Computed formation energy, lattice parameter a and net spin moment per atom for a set of crystals of space group Im-3

The formation energy, lattice parameter a and net spin moment per atom given here for 7 crystals of space group Im-3 were obtained by calculation, with PBE+U as the method and VASP 6.6.1 as the code. The mean atomic mass listed here is derived from the formula, not computed by the workflow.

| crystal | mean atomic mass (u) | formation energy (eV/atom) | a (Å) | net moment per atom (μB) |
|---|---|---|---|---|
| CaCr4Fe3O12 | 30 | -2.080 | 7.47 | 0.20 |
| CaMn3Co4O12 | 32 | -1.737 | 7.33 | 0.95 |
| BaCr7O12 | 35 | -2.256 | 7.55 | 1.00 |
| Mn3Ni4SnO12 | 36 | -1.390 | 7.38 | 0.84 |
| Mn4Co3HgO12 | 39 | -1.499 | 7.44 | 1.05 |
| EuCu4P12 | 46 | -0.134 | 8.20 | 0.41 |
| Gd12Fe6Sn | 123 | -0.082 | 9.89 | 4.23 |

Among all entries, Gd12Fe6Sn shows the highest formation energy and BaCr7O12 the lowest formation energy, with values of -0.082 eV/atom and -2.256 eV/atom respectively. As a broad tendency, the crystals with a higher mean atomic mass are also the ones with a higher formation energy, though not in every case. The tendency does not hold for BaCr7O12 and CaCr4Fe3O12. Here the crystal with the higher mean atomic mass is BaCr7O12 (35 u against 30 u), but the formation energy of BaCr7O12 (-2.256 eV/atom) is lower than that of CaCr4Fe3O12 (-2.080 eV/atom).